For 6 crystals of space group F-43m we give the shear modulus, Debye temperature, band gap and Poisson's ratio. All values were computed with PBE using CP2K 2026.2.

\begin{tabular}{lrrrr}
\hline
crystal & shear modulus (GPa) & elastic Debye temperature (K) & band gap (eV) & Poisson's ratio \\
\hline
BaSrHfTiO6 & 102.7 & 541.8 & 2.35 & 0.2377 \\
SiGe2Pb & 28.2 & 242.3 & 0.00 & 0.2476 \\
TaMnAlCo & 126.6 & 493.9 & 0.17 & 0.2491 \\
MnAlCoSi & 118.0 & 641.4 & 0.00 & 0.2649 \\
TiCO4 & 34.4 & 538.0 & 3.41 & 0.3799 \\
SiPbO4 & 8.7 & 187.6 & 0.61 & 0.4457 \\
\hline
\end{tabular}

The band gap and the Poisson's ratio appear unrelated for these crystals. Averaged over the 3 crystals that contain oxygen, the band gap is 2.12 eV, against 0.06 eV for the rest.

As is usual for PBE, the band gaps here are likely to be smaller than measured ones. Bear in mind that some of these crystals exist only on paper, and calculations like these cannot tell whether all of them can be made.